For 9 crystals that contain oxygen I calculated the Poisson's ratio and volume per atom with SevenNet-l3i5, using SevenNet. The results are in the table below.

| crystal | Poisson's ratio | volume per atom (Å³) |
|---|---|---|
| CuO (P6_3mc) | 0.4842 | 11.689 |
| Ba2SO5 (C2/m) | 0.3511 | 18.525 |
| Al3BiO6 (Pm) | 0.3254 | 14.718 |
| YNbO4 (P2/c) | 0.3147 | 12.671 |
| ScAlSi2O7 (C2) | 0.3095 | 10.727 |
| Sr2RuSnO6 (P4/mmm) | 0.2999 | 13.330 |
| ScAlO3 (cubic perovskite) | 0.2818 | 9.707 |
| TiSnPb2O6 (P4/mmm) | 0.2802 | 13.291 |
| SnSiO4 (P2) | 0.1998 | 15.866 |

The largest volume per atom in the table belongs to Ba2SO5 (18.525 Å³), the smallest to ScAlO3 (9.707 Å³). I looked for a link between Poisson's ratio and volume per atom here and did not find a clear one. For ScAlO3 the Poisson's ratio is 0.2818 and for TiSnPb2O6 it is 0.2802, nearly the same, while the volume per atom is 9.707 Å³ for ScAlO3 and 13.291 Å³ for TiSnPb2O6. Of the entries, 3 contain aluminium. Their mean volume per atom is 11.717 Å³, while the other crystals come to 14.229 Å³.